Here we look at 11 crystals that contain sulfur. For each one, LDA calculations in Quantum ESPRESSO gave the mean nearest-neighbour distance, density of states near the Fermi level and density shown in the table.

| crystal | structure | mean nearest-neighbour distance (Å) | DOS within 0.2 eV of the Fermi level (states/eV per atom) | density (g/cm³) |
|---|---|---|---|---|
| ReMoC2S2 | P2/m | 2.121 | 0.372 | 7.5 |
| Ti2S | CdI2 type | 2.354 | 0.573 | 4.6 |
| TiSeS | P3m1 | 2.424 | 0.274 | 4.7 |
| CaMoS2Cl | I-4m2 | 2.431 | 0.562 | 3.5 |
| ZrS | zinc blende | 2.443 | 1.035 | 4.6 |
| NbS2 | P6_3/mmc | 2.448 | 0.854 | 4.7 |
| Pt2TeSeS2 | Cm | 2.450 | 0.236 | 9.6 |
| NbS | NiAs type | 2.486 | 0.647 | 7.0 |
| TaSeS | P-6m2 | 2.507 | 0.787 | 8.2 |
| BaTiS3 | cubic perovskite | 2.554 | 0.263 | 4.5 |
| Cd2SeS | P4/mmm | 2.732 | 0.150 | 6.8 |

Compare the density of states near the Fermi level and mean nearest-neighbour distance columns: no clear pattern links them.

Calculations like these do not tell us whether all of these crystals can be made. Some of them exist only on paper.